Using CP2K 2026.2, the net spin moment per atom, degree of spin polarisation near the Fermi level and density of states near the Fermi level of 11 crystals that contain nickel were calculated with PBE. The results are tabulated below. The crystal structures had been relaxed beforehand with LDA.

```
crystal,net moment per atom (μB),degree of spin polarisation (%),DOS within 0.2 eV of the Fermi level (states/eV per atom)
Ni2Pt (I4/mmm),0.6,67.3,1.4
TiFeNiRe (P4mm),0.4,2.0,1.1
Fe7Ni (C2/m),2.1,9.3,1.0
Fe3Ni3Pt2 (P4mm),1.4,43.8,0.8
Fe3CoNiPt (P3m1),1.7,46.4,0.8
Fe3Ni4Pt (I4/mmm),1.4,54.6,0.7
MnZn2Ni (P4/mmm),0.7,41.2,0.6
Fe5Ni2Pt3 (P2/m),1.6,36.1,0.6
MnAl2Ni (P4/mmm),0.5,24.9,0.4
FeNiB2 (Amm2),0.3,13.3,0.4
MnFe2NiB4 (Pm),0.4,44.6,0.4
```

No clear relation between the net spin moment per atom and the degree of spin polarisation near the Fermi level is seen in this table. Averaged over the 5 crystals that contain platinum, the degree of spin polarisation near the Fermi level is 49.6 %. The remaining crystals average 22.6 %.